Listed below are the mean nearest-neighbour distance, density and formation energy of 8 crystals of space group R3m, as obtained from calculations at the SevenNet-l3i5+D3(BJ) level with SevenNet.

| crystal | mean nearest-neighbour distance (Å) | density (g/cm³) | formation energy (eV/atom) |
|---|---|---|---|
| KNbO3 | 2.090 | 4.5 | −2.505 |
| Si3CO8 | 1.502 | 2.0 | −2.185 |
| ZnInTlO4 | 2.099 | 7.6 | −1.220 |
| RbIO3 | 2.086 | 4.6 | −1.135 |
| Mg2PBr | 2.469 | 2.5 | −0.825 |
| MgHgTeSe | 2.659 | 5.8 | −0.520 |
| GaInSe2 | 2.562 | 5.3 | −0.495 |
| InBiPCl | 2.878 | 6.0 | −0.406 |

For most pairs of crystals in the table, the one with the higher formation energy also has the larger mean nearest-neighbour distance. One departure from the trend concerns Si3CO8 and KNbO3. With −2.185 eV/atom against −2.505 eV/atom, Si3CO8 has the higher formation energy, but its mean nearest-neighbour distance (1.502 Å) is smaller than that of KNbO3 (2.090 Å). The highest formation energy in the table belongs to InBiPCl, with −0.406 eV/atom. At the other end of the range lies KNbO3, with −2.505 eV/atom. The 4 crystals that contain oxygen have a mean formation energy of −1.761 eV/atom, compared with −0.561 eV/atom for the remaining ones.